UPET 0.3.1 calculations with PET-OMAD-S gave the lattice thermal conductivity at 300 K, entropy at 298 K, bulk modulus and heat capacity at 300 K of the 8 crystals that contain sulfur in the table.

| crystal | structure | lattice thermal conductivity at 300 K (W/(m K)) | entropy at 298 K (J/(K·mol of atoms)) | bulk modulus (GPa) | isobaric heat capacity at 300 K (J/(K·mol of atoms)) |
|---|---|---|---|---|---|
| KYS2 | R-3m | 4.6 | 32 | 44 | 24 |
| MgCd2S3 | P3m1 | 9.3 | 33 | 58 | 23 |
| Cd4TeS3 | P-43m | 5.8 | 39 | 53 | 24 |
| Cd4Se3S | P-43m | 7.5 | 42 | 53 | 24 |
| BaS | rock salt | 5.6 | 40 | 45 | 24 |
| Cd4Te3S | P-43m | 3.3 | 45 | 43 | 24 |
| ZnCd3S4 | P-43m | 11.7 | 34 | 64 | 23 |
| ZnBeS2 | P3m1 | 32.1 | 22 | 85 | 21 |

No crystal in the table exceeds ZnBeS2 in lattice thermal conductivity at 300 K (32.1 W/(m K)), and none falls below Cd4Te3S (3.3 W/(m K)). Crystals with a higher lattice thermal conductivity at 300 K tend to have a higher bulk modulus.